# Distance to the site's neighbours and change in volume per atom for a set of point defects in crystals that contain sulfur

Listed here are the distance to the site's neighbours and change in volume per atom of 17 point defects in crystals that contain sulfur. All values were obtained from CHGNet 0.3.0+D3(BJ) calculations run in the chgnet package.

```
crystal    crystal structure                                                            defect  mean distance to neighbours (Å)  change in volume (%)
WS2                 P6_3/mmc                                        Co-doped, cell of 24 atoms                            2.320                 -2.04
ZrHfSe2S2               P3m1                                         N-doped, cell of 24 atoms                            2.063                 -1.90
ZnS                 wurtzite                                        Be-doped, cell of 36 atoms                            2.137                 -1.52
Zn2SeS                 P-4m2  P-doped, +2% biaxial strain in the (001) plane, cell of 32 atoms                            2.287                 -0.49
Mo2SeS3                 P3m1                                                           8.33% P                            2.428                 -0.46
Ga2TeS                 P-6m2                6.25% Zn, +1.5% biaxial strain in the (0001) plane                            2.576                  0.05
ZrSnSe2S2               P3m1                                        In-doped, cell of 24 atoms                            2.684                  0.16
CdZnS2                  P3m1                                                          11.1% Sb                            2.646                  0.21
HfSnSe3S                P3m1                                        As-doped, cell of 24 atoms                            2.686                  0.39
ZnCd2S3                 Imm2                                        As-doped, cell of 30 atoms                            2.489                  0.66
WMo3S8                    Cm                                                          4.17% Cl                            2.487                  0.75
MoTeS                  P-3m1                   25% I, −0.8% biaxial strain in the (0001) plane                            2.721                  0.80
WMoSeS3                 P3m1                                                          16.7% Cl                            2.505                  0.86
ZnHgS2                  P3m1                                                          4.17% Sb                            2.622                  1.02
GaInSeS                 P3m1                                                            25% As                            2.687                  1.39
WMoSe3S                 P3m1                                         I-doped, cell of 24 atoms                            2.755                  2.35
Mo3TeSe4S                 Cm                                         I-doped, cell of 27 atoms                            2.675                  2.84
```

In terms of distance to the site's neighbours, I-doped WMoSe3S comes out on top with 2.755 Å, and N-doped ZrHfSe2S2 at the bottom with 2.063 Å. Distance to the site's neighbours and change in volume per atom follow each other loosely: the crystals with a larger distance to the site's neighbours are mostly those with a larger change in volume per atom. An exception is found for In-doped ZrSnSe2S2 and WMoSeS3 with 16.7% Cl: In-doped ZrSnSe2S2 has the larger distance to the site's neighbours of the two (2.684 Å against 2.505 Å), yet its change in volume per atom is smaller (0.16 % against 0.86 %). Although the distance to the site's neighbours is nearly equal for In-doped ZrSnSe2S2 (2.684 Å) and I-doped Mo3TeSe4S (2.675 Å), their change in volume per atom differs clearly: 0.16 % against 2.84 %.